All 12 crystals of space group P2/m in the table were calculated in LAMMPS with EAM, and the longitudinal speed of sound, minimum optical phonon frequency, volume per atom and Debye temperature given are the resulting values.

```
crystal     longitudinal speed of sound (km/s)  min. optical phonon at Γ (cm⁻¹)  volume per atom (Å³)  elastic Debye temperature (K)
TiMo7                                    6.378                           109.74                 15.83                         455.02
Co3Ni4Cu                                 5.554                           133.47                 11.10                         433.52
WMo3                                     6.118                           144.50                 15.75                         433.22
ZrW2Mo                                   5.240                           106.25                 17.00                         361.46
AlAgPt2W12                               5.245                            87.80                 16.73                         359.90
TaW3                                     4.920                           105.43                 16.29                         346.73
TiTa2W3                                  4.702                            76.33                 16.76                         323.35
Fe2CoCu                                  4.756                            96.07                 11.58                         316.52
CoPd2Pt                                  4.934                            76.84                 13.84                         315.56
CoNiPdPt                                 4.643                            77.73                 12.92                         303.80
CoCu2Ag                                  4.278                            50.78                 13.31                         261.97
AgAu2Pt                                  3.358                            31.85                 16.25                         181.45
```

The Debye temperature is highest for TiMo7 and lowest for AgAu2Pt, at 455.02 K and 181.45 K respectively. On the whole, crystals with a higher Debye temperature also have a higher longitudinal speed of sound, though the trend is not strict.

One exception is TiTa2W3 against CoPd2Pt: TiTa2W3 has the higher Debye temperature (323.35 K against 315.56 K), yet its longitudinal speed of sound is lower, at 4.702 km/s compared with 4.934 km/s. The 3 crystals that contain molybdenum have a mean Debye temperature of 416.57 K, compared with 315.87 K for the rest.